Here 7 crystals that contain carbon appear with their density of states near the Fermi level and Fermi velocity, each computed with MS2 using VASP 6.6.1.

```json
[
  {"crystal": "Hf2CN", "structure": "R-3m", "DOS within 0.2 eV of the Fermi level (states/eV per atom)": 0.22, "mean Fermi velocity (×10⁵ m/s)": 9.3},
  {"crystal": "ZrHfCN", "structure": "P4/mmm", "DOS within 0.2 eV of the Fermi level (states/eV per atom)": 0.22, "mean Fermi velocity (×10⁵ m/s)": 8.9},
  {"crystal": "Zr2CN", "structure": "R-3m", "DOS within 0.2 eV of the Fermi level (states/eV per atom)": 0.24, "mean Fermi velocity (×10⁵ m/s)": 8.4},
  {"crystal": "TiNbAlC", "structure": "R3m", "DOS within 0.2 eV of the Fermi level (states/eV per atom)": 0.29, "mean Fermi velocity (×10⁵ m/s)": 3.4},
  {"crystal": "TaSiC2", "structure": "Pmm2", "DOS within 0.2 eV of the Fermi level (states/eV per atom)": 0.31, "mean Fermi velocity (×10⁵ m/s)": 4.0},
  {"crystal": "ZrNbCN", "structure": "P4/mmm", "DOS within 0.2 eV of the Fermi level (states/eV per atom)": 0.36, "mean Fermi velocity (×10⁵ m/s)": 7.9},
  {"crystal": "VC", "structure": "rock salt", "DOS within 0.2 eV of the Fermi level (states/eV per atom)": 0.54, "mean Fermi velocity (×10⁵ m/s)": 4.8}
]
```

Of the crystals, 4 contain nitrogen. Their mean density of states near the Fermi level is 0.26 states/eV per atom, compared with 0.38 states/eV per atom for the rest. A higher density of states near the Fermi level tends to go with a lower Fermi velocity. ZrNbCN and TiNbAlC go against this tendency: ZrNbCN has the higher density of states near the Fermi level (0.36 states/eV per atom against 0.29 states/eV per atom), yet its Fermi velocity is higher (7.9 ×10⁵ m/s against 3.4 ×10⁵ m/s).

Whether every one of these crystals can be made remains open, since calculations of this kind do not show it. Some exist only on paper.